This table lists 9 films with (100) faces with their density of states near the Fermi level and work function. All values were calculated with PBE in VASP 6.6.1. All structures were first relaxed with PBEsol, and these relaxed structures were used here.

| crystal | crystal structure | film | DOS within 0.2 eV of the Fermi level (states/eV per atom) | work function (eV) |
|---|---|---|---|---|
| CaGa(100) | Cmcm | 3.9 Å | 0.5 | 2.326 |
| Ti2Mo5(100) | C2/m | 9.8 Å | 0.9 | 3.771 |
| ZrTaCu(100) | I4mm | 8.6 Å | 1.0 | 3.837 |
| Al6Cu(100) | C2/m | 5.6 Å | 0.5 | 4.257 |
| MnAlGe(100) | P4/nmm | 3.8 Å | 0.8 | 4.464 |
| WMoSi4(100) | C2/m | 15.6 Å | 0.3 | 4.492 |
| ZrMoTe8(100) | P422 | 6.5 Å | 0.8 | 4.587 |
| InPd3(100) | I4/mmm | 8.2 Å | 0.6 | 4.624 |
| PdPtSi2(100) | Pmn2_1 | 3.5 Å | 0.6 | 4.901 |

As far as this table goes, work function does not follow density of states near the Fermi level in any clear way. The highest density of states near the Fermi level in the table belongs to ZrTaCu(100), at 1.0 states/eV per atom, and the lowest to WMoSi4(100), at 0.3 states/eV per atom.